# Table of mean nearest-neighbour distance and density for crystals that contain nitrogen

For 19 crystals that contain nitrogen the mean nearest-neighbour distance and density were computed with WC, using SIESTA, and the results are listed below. The mean atomic mass column comes from the chemical formula alone, not from the calculations.

| crystal | mean nearest-neighbour distance (Å) | mean atomic mass (u) | density (g/cm³) |
|---|---|---|---|
| Sr3SbN (Pm-3m) | 2.7835 | 79.73 | 4.871 |
| LaYN2 (P-1) | 2.4737 | 63.96 | 6.474 |
| LaYN2 (C2/m) | 2.4720 | 63.96 | 6.480 |
| In3As2N (Imm2) | 2.3469 | 84.72 | 5.948 |
| Hf6CN5 (P-3m1) | 2.2544 | 96.08 | 13.756 |
| TaW2N3 (P-6m2) | 2.1970 | 98.44 | 15.793 |
| HfTiCN (P3m1) | 2.1950 | 63.09 | 9.614 |
| Mn4Sn2CN (P-3m1) | 2.1894 | 60.40 | 8.043 |
| HfNb7N8 (Cmmm) | 2.1856 | 58.81 | 9.049 |
| MgSnN2 (P-6m2) | 2.1608 | 42.76 | 5.306 |
| TiNbN2 (P4/mmm) | 2.1547 | 42.20 | 6.938 |
| InAlN2 (R-3m) | 2.1533 | 42.45 | 6.618 |
| Sn3N4 (Fd-3m) | 2.1502 | 58.88 | 7.142 |
| MgSnN2 (P3m1) | 2.0662 | 42.76 | 4.913 |
| AlGaPN (Pmn2_1) | 2.0356 | 35.42 | 3.816 |
| GaInN2 (P3m1) | 2.0071 | 53.14 | 6.460 |
| GaAlN2 (P-4m2) | 1.9141 | 31.18 | 4.693 |
| ZnSiN2 (P3m1) | 1.7853 | 30.37 | 4.804 |
| CaCN2 (R-3m) | 1.5517 | 20.03 | 2.312 |

The mean atomic mass and the mean nearest-neighbour distance broadly move together here. A higher mean atomic mass usually means a larger mean nearest-neighbour distance, though not in every case. TaW2N3 and LaYN2 (P-1) are a case where the trend breaks. Although TaW2N3 has the higher mean atomic mass, at 98.44 u versus 63.96 u, its mean nearest-neighbour distance is smaller, at 2.1970 Å versus 2.4737 Å. Another exception shows up when GaInN2 is compared with TiNbN2. The mean atomic mass of GaInN2 is higher, 53.14 u against 42.20 u, yet its mean nearest-neighbour distance is smaller: 2.0071 Å for GaInN2 and 2.1547 Å for TiNbN2. Of all the entries, Sr3SbN comes out with the largest mean nearest-neighbour distance (2.7835 Å) and CaCN2 with the smallest (1.5517 Å).